**Films with (11-20) faces that contain oxygen: calculated density of states near the Fermi level, work function and surface energy**

Covered here: 6 films with (11-20) faces that contain oxygen, each with its density of states near the Fermi level, work function and surface energy as calculated by PBEsol in SIESTA 5.4.2.

```
crystal        crystal structure   film  DOS within 0.2 eV of the Fermi level (states/eV per atom)  work function (eV)  surface energy (J/m²)
ZrHfCO(11-20)                R3m  4.9 Å                                                       0.56               3.136                  2.997
InCuO2(11-20)               P3m1  5.2 Å                                                       0.60               4.713                  0.860
TiAlO3(11-20)                R3c  9.9 Å                                                       0.41               3.764                  1.718
CoPdO2(11-20)               R-3m  5.6 Å                                                       0.68               4.549                  1.792
LaCoO3(11-20)               R-3c  8.1 Å                                                       0.75               4.819                  1.437
CoPtO2(11-20)               R-3m  5.6 Å                                                       0.69               4.783                  1.988
```

Across the table, density of states near the Fermi level mostly increases along with work function, so a larger work function tends to mean a higher density of states near the Fermi level. For InCuO2(11-20) (work function 4.713 eV, density of states near the Fermi level 0.60 states/eV per atom) and CoPdO2(11-20) (work function 4.549 eV, density of states near the Fermi level 0.68 states/eV per atom), the tendency fails: the larger work function belongs to InCuO2(11-20), yet its density of states near the Fermi level is lower. LaCoO3(11-20) has the largest work function in the table, at 4.819 eV, and ZrHfCO(11-20) the smallest, at 3.136 eV.